Values of band gap and formation energy for crystals of space group Fmmm that contain tin

The 8 crystals of space group Fmmm that contain tin below are listed with their band gap and formation energy, computed by PBE in VASP. The column of mean atomic mass is obtained directly from the composition. Calculations of this kind do not show whether all of these crystals can be made. Some of them exist only on paper.

| crystal | band gap (eV) | mean atomic mass (u) | formation energy (eV/atom) |
|---|---|---|---|
| CsSnPbF5 | 3.3 | 69.23 | −2.3992 |
| CsSnPbCl5 | 3.1 | 79.51 | −1.3714 |
| CsSnPbBr5 | 2.6 | 107.29 | −1.2064 |
| CsSnPbI5 | 1.8 | 136.66 | −0.9390 |
| CoNi3Au2Sn2 | 0.0 | 108.30 | −0.0497 |
| ZnCuSn | 0.0 | 82.55 | 0.0415 |
| ZrTi2Sn2Pb2 | 0.0 | 119.83 | 0.0198 |
| Co3NiAu2Sn2 | 0.0 | 108.36 | 0.0761 |

The band gap decreases steadily down the group: CsSnPbF5 3.3 eV, CsSnPbCl5 3.1 eV, CsSnPbBr5 2.6 eV, CsSnPbI5 1.8 eV. Crystals with a higher formation energy tend to have a smaller band gap. Averaged over the 4 crystals that contain caesium, the band gap is 2.7 eV. The average over the others is 0.0 eV.